I ran PBEsol calculations in SIESTA for 7 films with (111) faces, and the table gives the band gap, ionisation energy and mean nearest-neighbour distance that came out of them.

| crystal | crystal structure | film | band gap (eV) | ionisation energy (eV) | mean nearest-neighbour distance (Å) |
|---|---|---|---|---|---|
| Si4Br(111) | – | 13 Å, H-capped, Br at the surface | 0.713 | 5.031 | 2.317 |
| Na3AgO2(111) | – | 13 Å, Ag at the surface | 0.208 | 4.259 | 2.394 |
| Na2O(111) | – | 13 Å, Na at the surface | 1.832 | 2.774 | 2.399 |
| Cs2TiCl6(111) | Fm-3m | 5.9 Å | 2.340 | 6.548 | 2.605 |
| Rb2SnCl6(111) | Fm-3m | 11.7 Å | 2.325 | 6.798 | 2.697 |
| Cs2TeCl6(111) | Fm-3m | 6.0 Å | 2.560 | 6.171 | 2.796 |
| Ba2Si(111) | antifluorite | 9.3 Å | 0.609 | 1.010 | 3.400 |

As a tendency, the ionisation energy and the band gap rise together in this table. Compare Rb2SnCl6(111) with Cs2TeCl6(111). Although Rb2SnCl6(111) has the higher ionisation energy, 6.798 eV against 6.171 eV, its band gap of 2.325 eV is smaller than that of Cs2TeCl6(111), 2.560 eV.